## Effective hole mass and band gap of crystals of space group R3m

Each of the 8 crystals of space group R3m in this table has its effective hole mass and band gap given, calculated with PBE in ABINIT 10.8.3. Before these calculations, the structures had been relaxed with PBEsol.

```
crystal	hole mass (mₑ)	band gap (eV)
GaAlP2	0.30	0.7
ZnSiN2	0.59	0.7
ZrSiC2	0.77	1.0
Al2AsP	0.28	1.4
SiC	0.61	2.0
RbLuAsI	0.78	2.0
Rb2TeBr3Cl3	1.66	2.2
BaCaBr2F2	1.85	4.8
```

Crystals with a larger effective hole mass mostly have a larger band gap too. ZnSiN2 and Al2AsP go against this. ZnSiN2 has the larger effective hole mass, 0.59 mₑ to 0.28 mₑ, while its band gap of 0.7 eV is smaller than the 1.4 eV of Al2AsP. PBE usually gives band gaps smaller than the measured values. These results say nothing about whether every crystal here can actually be made. Some exist only on paper.